Crystals that contain yttrium: elastic constant C44, Young's modulus and Poisson's ratio

Values of elastic constant C44, Young's modulus and Poisson's ratio were computed with PW91 in SIESTA for 6 crystals that contain yttrium. They are listed below.

```json
[
  {"crystal": "YSc2N3", "structure": "I4/mmm", "C44 (GPa)": 144.29, "Young's modulus (GPa)": 320.1, "Poisson's ratio": 0.19},
  {"crystal": "Y2InN3", "structure": "P-3m1", "C44 (GPa)": 70.34, "Young's modulus (GPa)": 216.4, "Poisson's ratio": 0.27},
  {"crystal": "YGa2", "structure": "P6/mmm", "C44 (GPa)": 52.17, "Young's modulus (GPa)": 126.1, "Poisson's ratio": 0.22},
  {"crystal": "YGaN2", "structure": "P-4m2", "C44 (GPa)": 36.35, "Young's modulus (GPa)": 99.2, "Poisson's ratio": 0.36},
  {"crystal": "YIn3", "structure": "Cu3Au type", "C44 (GPa)": 24.51, "Young's modulus (GPa)": 62.1, "Poisson's ratio": 0.31},
  {"crystal": "YS", "structure": "rock salt", "C44 (GPa)": 23.79, "Young's modulus (GPa)": 117.5, "Poisson's ratio": 0.29}
]
```

With 320.1 GPa, YSc2N3 has the highest Young's modulus in the table, while YIn3 has the lowest, 62.1 GPa. For most crystals in the table, a higher Young's modulus corresponds to a lower Poisson's ratio. One exception is Y2InN3. Its Young's modulus is higher than that of YGa2 (216.4 GPa against 126.1 GPa), but its Poisson's ratio, 0.27, is higher than that of YGa2, 0.22. Averaged over the 3 crystals that contain nitrogen, the Young's modulus is 211.9 GPa, compared with 101.9 GPa for the remaining crystals.